The table lists minimum optical phonon frequency and elastic constant C44 for 16 crystals of space group P-6m2. All values were obtained from MACE-MPA-0+D3(BJ) calculations in MACE 0.3.16.

| crystal | min. optical phonon at Γ (cm⁻¹) | C44 (GPa) |
|---|---|---|
| Sc2CdSnO6 | −223 | 43 |
| Al2GaInO6 | −214 | 78 |
| Lu2GaBiO6 | −177 | 52 |
| Al2GaInSe6 | −135 | 22 |
| LuSc2AlO6 | −121 | 91 |
| Y4As2O3 | −94 | 7 |
| Y2GaInSe6 | −86 | 24 |
| AlGaIn2Se6 | −76 | 26 |
| Y4As2Se3 | −41 | 10 |
| InSe | 17 | 9 |
| MoTeSe | 20 | 12 |
| Al2TeSe | 23 | 11 |
| MoSnS4 | 27 | 10 |
| Y2GaInO6 | 47 | 85 |
| MgSc2SnO6 | 70 | 67 |
| Mg2PBr | 76 | 22 |

Among all entries, Mg2PBr has the highest minimum optical phonon frequency at 76 cm⁻¹, while Sc2CdSnO6 has the lowest at −223 cm⁻¹. Across these crystals, minimum optical phonon frequency does not follow elastic constant C44 in any evident way.

Any negative frequency in this table represents an imaginary phonon mode. Such modes indicate that the structure is unstable in its present form.